Calculated shear modulus, minimum optical phonon frequency and lattice parameter a for crystals with the fluorite structure

We calculated the shear modulus, minimum optical phonon frequency and lattice parameter a of 7 crystals with the fluorite structure with SevenNet-l3i5. The calculations were run in SevenNet, and the results are collected in the table below.

\begin{tabular}{lrrr}
\hline
crystal & shear modulus (GPa) & min. optical phonon at Γ (cm⁻¹) & a (Å) \\
\hline
LaH2 & 14.10 & 447 & 5.65 \\
NiSi2 & 17.16 & 263 & 5.44 \\
CoSi2 & 32.98 & 286 & 5.37 \\
ZrO2 & 93.41 & 212 & 5.15 \\
ErH2 & 43.96 & 814 & 5.13 \\
LuH2 & 38.23 & 869 & 5.02 \\
CrH2 & 69.34 & 690 & 4.11 \\
\hline
\end{tabular}

The lattice parameter a and the shear modulus tend to run in opposite directions here. Where the lattice parameter a is larger, the shear modulus is mostly lower. Compare ZrO2 with LuH2: the lattice parameter a of ZrO2 is larger (5.15 Å against 5.02 Å), while its shear modulus is higher (93.41 GPa against 38.23 GPa). This runs against the tendency.